For 8 crystals that contain oxygen, the density of states near the Fermi level and maximum atomic spin moment given here come from PBE calculations run in CP2K 2026.2. Before these calculations, all structures had been relaxed with PBEsol. Unlike the other columns, the mean atomic mass follows directly from the formula.

```
crystal    structure  mean atomic mass (u)  DOS within 0.2 eV of the Fermi level (states/eV per atom)  max. spin moment of an atom (μB)
Ba2TiRuO6       Pmm2                  52.0                                                        0.4                               0.0
Ba2CoWO6       Fm-3m                  61.3                                                        0.5                               2.7
MoO2        I4_1/amd                  42.6                                                        1.2                               0.0
InRePb2O6      Fm-3m                  81.1                                                        0.3                               1.6
SrMgMn2O5       Pmmm                  33.5                                                        0.1                               3.3
ZnCu2SnO4      P-3m1                  46.9                                                        0.6                               0.0
Ba2FeMoO6      Fm-3m                  52.2                                                        0.2                               4.2
KHf2FeO6        Pmmm                  54.8                                                        0.2                               3.3
```

Where the maximum atomic spin moment is larger, the density of states near the Fermi level is mostly lower. The tendency does not hold for Ba2FeMoO6 and SrMgMn2O5. With a larger maximum atomic spin moment (4.2 μB against 3.3 μB), Ba2FeMoO6 still has a higher density of states near the Fermi level (0.2 states/eV per atom against 0.1 states/eV per atom).